I used VASP with r2SCAN to calculate the surface energy, electron affinity, ionisation energy and minimum direct gap of 19 films that contain aluminium. The table collects the results.

| crystal | crystal structure | film | surface energy (J/m²) | electron affinity (eV) | ionisation energy (eV) | minimum direct gap (eV) |
|---|---|---|---|---|---|---|
| NbAlO4(010) | Pbcn | 16.9 Å | 1.27 | 4.0 | 7.08 | 3.14 |
| ScAlO3(11-20) | R3c | 5.1 Å | 1.61 | 2.6 | 6.69 | 4.11 |
| Al3In2P5(11-20) | R3m | 4.0 Å | 0.68 | 3.6 | 6.03 | 2.53 |
| AlAgO2(010) | Pna2_1 | 10.3 Å | 1.58 | 4.9 | 6.00 | 1.38 |
| AlGa4P5(11-20) | R3m | 3.8 Å | 0.74 | 3.7 | 5.93 | 2.47 |
| Al4AsP3(010) | Cm | 7.9 Å | 0.98 | 4.2 | 5.93 | 1.87 |
| AlGa2P3(100) | C2 | 11.6 Å | 1.01 | 4.2 | 5.68 | 1.52 |
| AlGa2As3(010) | Cmc2_1 | 3.5 Å | 0.54 | 3.2 | 5.66 | 2.55 |
| AlAs(110) | zinc blende | 12.1 Å | 0.86 | 4.2 | 5.62 | 1.95 |
| AlGa3PN3(010) | Cm | 5.0 Å | 1.19 | 3.8 | 5.53 | 1.70 |
| GaAlN2(100) | P-4m2 | 4.7 Å | 2.37 | 3.8 | 5.49 | 1.93 |
| AlGa3As2P2(010) | Cm | 9.8 Å | 0.85 | 4.3 | 5.47 | 1.57 |
| InAlN2(010) | Cm | 8.3 Å | 1.79 | 4.0 | 5.44 | 1.40 |
| Al4Sb3As(11-20) | R3m | 6.4 Å | 0.69 | 4.9 | 5.27 | 0.38 |
| AlGaIn4As6(010) | Cm | 18.9 Å | 0.61 | 4.2 | 5.07 | 0.90 |
| Al4PN3(11-20) | P3m1 | 6.5 Å | 1.08 | 3.1 | 5.03 | 1.90 |
| AlGa2Sb3(11-20) | P3m1 | 8.8 Å | 0.58 | 4.0 | 4.86 | 1.33 |
| Sc4AlGaN6(010) | C2/m | 9.2 Å | 2.74 | 2.2 | 3.56 | 1.39 |
| Sc3AlN4(11-20) | R-3m | 4.6 Å | 3.18 | 3.2 | 3.47 | 0.32 |

Where the ionisation energy is higher, the minimum direct gap tends to be larger too. I note AlAgO2(010) and GaAlN2(100) as one departure from the rule. The ionisation energy of AlAgO2(010) (6.00 eV) is higher than that of GaAlN2(100) (5.49 eV), and still its minimum direct gap, 1.38 eV, is smaller than 1.93 eV. The tendency likewise fails for AlGa2P3(100) and Al4PN3(11-20). With 5.68 eV, AlGa2P3(100) has the higher ionisation energy of the two (Al4PN3(11-20): 5.03 eV), and still its minimum direct gap of 1.52 eV is smaller than the 1.90 eV of Al4PN3(11-20).